Table of calculated maximum zone-centre phonon frequency without LO shift and volume per atom: crystals of three elements

Listed below are the maximum zone-centre phonon frequency without LO shift and volume per atom of 11 crystals of three elements, as calculated with MACE-MPA-0 in MACE 0.3.16.

| crystal | structure | max. phonon at Γ, no LO shift (cm⁻¹) | volume per atom (Å³) |
|---|---|---|---|
| IrRuSi4 | R-3m | 329 | 15.5 |
| Ag2AuSn | F-43m | 110 | 19.5 |
| Si5SnC6 | Pm | 837 | 11.4 |
| GaAlN2 | P-6m2 | 615 | 10.7 |
| RuMoSi4 | Cmme | 353 | 13.1 |
| LuNbO4 | Pmc2_1 | 710 | 12.2 |
| Li2AgSb | Cmcm | 348 | 20.6 |
| W3MoO12 | Pmm2 | 973 | 14.5 |
| In4AuPt | R-3m | 132 | 23.7 |
| Al2AsP | Pmn2_1 | 405 | 21.9 |
| Hf3Si3N8 | R3 | 783 | 11.6 |

The largest volume per atom in the table is found for In4AuPt (23.7 Å³), and the smallest volume per atom for GaAlN2 (10.7 Å³). An inverse relation between maximum zone-centre phonon frequency without LO shift and volume per atom is seen: the crystals with a higher maximum zone-centre phonon frequency without LO shift mostly show a smaller volume per atom. The tendency does not hold for W3MoO12 and GaAlN2. With a maximum zone-centre phonon frequency without LO shift of 973 cm⁻¹, W3MoO12 exceeds GaAlN2 (615 cm⁻¹), but its volume per atom, 14.5 Å³, is larger than that of GaAlN2, 10.7 Å³.